We calculated the outward shift of the neighbours, defect formation energy and maximum shift of a host atom of 12 silicon vacancies with MACE-MPA-0 in MACE and give the results in the table.

\begin{tabular}{lrrrrr}
\hline
crystal & crystal structure & defect & mean outward shift of neighbours (Å) & defect formation energy (eV) & max. shift of a host atom (Å) \\
\hline
WSiC2 & P6\_3mc & Si vacancy, cell of 31 atoms & 0.20 & 4.91 & 0.248 \\
CoIrSi2 & P2\_1 & Si vacancy (next to 3 Co, 4 Ir and 6 Si), cell of 31 atoms & -0.04 & 1.23 & 0.236 \\
MoSi2 & I4/mmm & Si vacancy, cell of 26 atoms & 0.01 & 1.42 & 0.093 \\
RuMo3Si8 & Cmmm & Si vacancy (next to 3 Mo, 1 Ru and 4 Si), cell of 23 atoms & -0.04 & 1.53 & 0.192 \\
Si4GePb & P3m1 & Si vacancy (site 2 of 4), cell of 23 atoms & -0.58 & -0.26 & 2.108 \\
Si7C & Amm2 & Si vacancy (site 2 of 5), cell of 31 atoms & -0.51 & 1.27 & 1.750 \\
NbSi3C4 & P3m1 & Si vacancy (site 1 of 3), cell of 31 atoms & 0.21 & 6.52 & 0.212 \\
MgSiN2 & I-42d & Si vacancy, cell of 31 atoms & 0.21 & 12.08 & 0.215 \\
Ge2SiN4 & R3m & Si vacancy (6-fold site), cell of 27 atoms & 0.20 & 8.89 & 0.230 \\
SiGe & P-3m1 & Si vacancy (next to 3 Ge and 1 Si), −1.2\% biaxial strain in the (0001) plane, cell of 31 atoms & -0.26 & 2.06 & 0.274 \\
Be2Si2As3P & Pm & Si vacancy (next to 3 As and 1 P), cell of 31 atoms & -0.06 & 2.11 & 0.382 \\
HfTi2WSi8 & Pm & Si vacancy (site 3 of 8), cell of 23 atoms & 0.00 & 1.17 & 0.168 \\
\hline
\end{tabular}

Of the crystals in the table, the Si vacancy in Si4GePb has the largest maximum shift of a host atom, 2.108 Å, and the Si vacancy in MoSi2 the smallest, 0.093 Å. The outward shift of the neighbours and the maximum shift of a host atom tend to run against each other. A larger outward shift of the neighbours usually comes with a smaller maximum shift of a host atom. One case against the tendency: the Si vacancy in WSiC2 has an outward shift of the neighbours of 0.20 Å and the Si vacancy in RuMo3Si8 one of −0.04 Å, but the maximum shift of a host atom of the Si vacancy in WSiC2 (0.248 Å) is larger than that of the Si vacancy in RuMo3Si8 (0.192 Å). The tendency also breaks for the Si vacancy in MgSiN2 and the Si vacancy in MoSi2. The outward shift of the neighbours is larger for the Si vacancy in MgSiN2 (0.21 Å) than for the Si vacancy in MoSi2 (0.01 Å), yet the maximum shift of a host atom is larger for the Si vacancy in MgSiN2 (0.215 Å) than for the Si vacancy in MoSi2 (0.093 Å). The energies listed are for neutral defects, where atoms are exchanged with the pure elements.